## Results for gallium-doped crystals: distance to the site's neighbours and substitution energy

For 7 gallium-doped crystals I computed the distance to the site's neighbours and substitution energy with r2SCAN in VASP. The table gives the results.

```
crystal     crystal structure                      defect  mean distance to neighbours (Å)  substitution energy (eV)
Cr2CoO4                spinel  Ga-doped, cell of 28 atoms                             1.90                     -0.07
HgCdTe2                  P3m1  Ga-doped, cell of 36 atoms                             2.71                      0.12
TiAlRu2               Heusler  Ga-doped, cell of 32 atoms                             2.63                      0.59
PbO2                 P4_2/mnm  Ga-doped, cell of 24 atoms                             2.02                     -0.36
PdSi                    P2_13  Ga-doped, cell of 32 atoms                             2.80                     -0.93
ZrHfSi2                  Amm2  Ga-doped, cell of 24 atoms                             2.73                      0.24
CdCu2SnSe4              I-42m  Ga-doped, cell of 32 atoms                             2.43                     -0.59
```

The largest distance to the site's neighbours I found is that of Ga-doped PdSi (2.80 Å). The smallest distance to the site's neighbours is that of Ga-doped Cr2CoO4 (1.90 Å). Knowing the substitution energy of a crystal here says little about its distance to the site's neighbours.